# Films with (0001) faces: electron affinity and ionisation energy

The table lists electron affinity and ionisation energy for 7 films with (0001) faces, calculated with SCAN in VASP 6.6.1. Atomic positions and cell parameters were taken from a preceding PBE relaxation.

| crystal | crystal structure | film | electron affinity (eV) | ionisation energy (eV) |
|---|---|---|---|---|
| SiO2(0001) | P3_121 | 9.2 Å | 4.617 | 8.744 |
| Si3N4(0001) | P6_3/m | 5.9 Å | 3.875 | 6.427 |
| Si(0001) | P6_3/mmc | 9.5 Å, H-capped | 3.696 | 4.861 |
| Te(0001) | P3_121 | 11.9 Å | 5.476 | 5.551 |
| Sn3N4(0001) | P6_3/m | 8.7 Å | 5.839 | 5.917 |
| Ge3N4(0001) | P6_3/m | 7.8 Å | 5.294 | 6.209 |
| Al2O3(0001) | R-3c | 4.4 Å | 1.938 | 5.884 |

Electron affinity ranges from 1.938 eV for Al2O3(0001) to 5.839 eV for Sn3N4(0001). Sorting the entries by electron affinity does not produce any recognizable order in ionisation energy.